Below are the mean nearest-neighbour distance, formation energy, band gap and density of 16 crystals of space group Pmc2_1 that contain oxygen. All values were calculated with PBE using VASP 6.6.1.

```
crystal     mean nearest-neighbour distance (Å)  formation energy (eV/atom)  band gap (eV)  density (g/cm³)
ScNbO4                                    2.010                      -3.043            3.1             4.96
LuNbO4                                    2.037                      -3.023            2.9             7.53
ZrNbO4                                    2.089                      -2.908            0.0             5.93
TaVO5                                     1.791                      -2.504            1.5             4.58
TaGaO4                                    1.954                      -2.343            2.9             6.86
MgZnSi2O6                                 1.850                      -2.312            4.4             4.74
SrCaC2O6                                  1.536                      -2.305            4.8             3.21
NbGaO4                                    1.943                      -2.254            2.6             4.94
MgZnO2                                    1.988                      -2.057            2.0             4.12
TaNbAs2O10                                1.758                      -1.997            2.7             4.25
BaPbS2O8                                  1.685                      -1.861            4.3             5.06
SrPbS2O8                                  1.669                      -1.845            4.3             4.93
WGeO5                                     1.805                      -1.756            2.2             5.37
MgZnSn2O6                                 2.046                      -1.754            1.5             6.15
MgZnGe2O6                                 1.942                      -1.748            2.2             5.70
ZnCdSnO4                                  2.029                      -1.364            0.5             6.35
```

In these data, formation energy and band gap do not appear to be related in any clear way. Averaged over the 5 crystals that contain niobium, the formation energy is -2.645 eV/atom. For the rest it is -1.986 eV/atom.